The following table gives calculated values of electron affinity and ionisation energy for 6 films with (010) faces. The calculations were carried out in GPAW at the PBE+D3(BJ) level. Before these calculations, the crystal structures had been relaxed with r2SCAN.

| crystal | crystal structure | film | electron affinity (eV) | ionisation energy (eV) |
|---|---|---|---|---|
| Sr3P4(010) | Fdd2 | 12.9 Å | 2.286 | 3.2 |
| Al5GaSb6(010) | Cm | 13.2 Å | 3.847 | 4.6 |
| ZnBeHgTe3(010) | Cm | 6.4 Å | 3.516 | 5.2 |
| In3Sb2As(010) | Imm2 | 20.3 Å | 4.431 | 4.6 |
| Al3Sb2As(010) | Imm2 | 6.4 Å | 4.915 | 5.1 |
| In3SbAsP(010) | Imm2 | 4.4 Å | 3.750 | 4.8 |

No evident connection between the electron affinity and the ionisation energy can be read from the table. The electron affinity spans a range from 2.286 eV for Sr3P4(010) up to 4.915 eV for Al3Sb2As(010).